## The electron affinity, ionisation energy and band gap of films that contain hydrogen, as calculated

The following table holds calculated values of the electron affinity, ionisation energy and band gap for 11 films that contain hydrogen. The calculations were done with r2SCAN in VASP 6.6.1. The calculations were done on structures that had previously been relaxed with PBE.

```json
[
  {"crystal": "Sn3H(110)", "crystal structure": "–", "film": "14 Å, H-capped, H at the surface", "electron affinity (eV)": 4.4, "ionisation energy (eV)": 4.612, "band gap (eV)": 0.176},
  {"crystal": "Ge3H(0001)", "crystal structure": "–", "film": "10 Å, H-capped, H at the surface", "electron affinity (eV)": 4.2, "ionisation energy (eV)": 4.532, "band gap (eV)": 0.375},
  {"crystal": "K2HCl(11-20)", "crystal structure": "R-3m", "film": "4.3 Å", "electron affinity (eV)": 0.5, "ionisation energy (eV)": 4.264, "band gap (eV)": 3.780},
  {"crystal": "AlH3(010)", "crystal structure": "Pnnm", "film": "3.7 Å", "electron affinity (eV)": 2.7, "ionisation energy (eV)": 6.552, "band gap (eV)": 3.858},
  {"crystal": "MgH2(001)", "crystal structure": "rutile", "film": "9.0 Å", "electron affinity (eV)": 1.8, "ionisation energy (eV)": 5.760, "band gap (eV)": 4.009},
  {"crystal": "Li2HIO(001)", "crystal structure": "Pnma", "film": "6.6 Å", "electron affinity (eV)": 1.7, "ionisation energy (eV)": 6.278, "band gap (eV)": 4.562},
  {"crystal": "CaHF(110)", "crystal structure": "half-Heusler", "film": "11.6 Å", "electron affinity (eV)": 0.6, "ionisation energy (eV)": 5.123, "band gap (eV)": 4.567},
  {"crystal": "Sr3H2F4(111)", "crystal structure": "–", "film": "10 Å, H at the surface", "electron affinity (eV)": 0.9, "ionisation energy (eV)": 5.846, "band gap (eV)": 4.897},
  {"crystal": "Ca2HF3(111)", "crystal structure": "–", "film": "13 Å, H at the surface", "electron affinity (eV)": 1.2, "ionisation energy (eV)": 6.269, "band gap (eV)": 5.103},
  {"crystal": "K2SiHF5(110)", "crystal structure": "–", "film": "12 Å, H at the surface", "electron affinity (eV)": 0.5, "ionisation energy (eV)": 6.194, "band gap (eV)": 5.649},
  {"crystal": "KBH4(110)", "crystal structure": "F-43m", "film": "11.9 Å", "electron affinity (eV)": 0.7, "ionisation energy (eV)": 6.752, "band gap (eV)": 6.044}
]
```

The ionisation energy and the band gap broadly rise together: the crystals with a higher ionisation energy mostly have a larger band gap. Against this tendency, AlH3(010) has a higher ionisation energy than Sr3H2F4(111) (6.552 eV against 5.846 eV) and still a smaller band gap (3.858 eV against 4.897 eV). Of all crystals listed, KBH4(110) has the largest band gap, at 6.044 eV, and Sn3H(110) the smallest, at 0.176 eV.